For 8 crystals of space group C222 that contain oxygen, the table gives the mean nearest-neighbour distance, lattice parameter b, band gap and lattice parameter c as we calculate them with r2SCAN+D3(BJ)-ATM, using the unnamed plane-wave code.

\begin{tabular}{lrrrr}
\hline
crystal & mean nearest-neighbour distance (Å) & b (Å) & band gap (eV) & c (Å) \\
\hline
Si2CO6 & 1.4740 & 8.0909 & 6.699 & 5.2323 \\
Ge2CO6 & 1.5325 & 8.4708 & 4.301 & 5.4795 \\
Sn2CO6 & 1.6210 & 9.0089 & 2.394 & 6.0314 \\
HfTi3O8 & 1.9377 & 9.8403 & 2.677 & 5.4104 \\
Ti3SnO8 & 1.9370 & 9.8884 & 2.809 & 5.3894 \\
TiSn3O8 & 1.9971 & 10.1766 & 3.418 & 5.5478 \\
HfSn3O8 & 2.0490 & 10.3647 & 3.210 & 5.6277 \\
Zr3HfO8 & 2.0646 & 10.6336 & 4.586 & 5.6628 \\
\hline
\end{tabular}

Of all entries, Zr3HfO8 shows the largest lattice parameter b (10.6336 Å) and Si2CO6 the smallest lattice parameter b (8.0909 Å). The lattice parameter b tends to rise with the mean nearest-neighbour distance: where the mean nearest-neighbour distance is larger, the lattice parameter b is mostly larger too. HfTi3O8 and Ti3SnO8 go against this tendency. The mean nearest-neighbour distance of HfTi3O8 is larger (1.9377 Å against 1.9370 Å), yet its lattice parameter b is smaller (9.8403 Å against 9.8884 Å). We split the table into the 3 crystals that contain carbon and the others. The mean lattice parameter b is 8.5235 Å for the first group and 10.1807 Å for the second. Down the group, the lattice parameter b grows step by step: Si2CO6 8.0909 Å, Ge2CO6 8.4708 Å, Sn2CO6 9.0089 Å.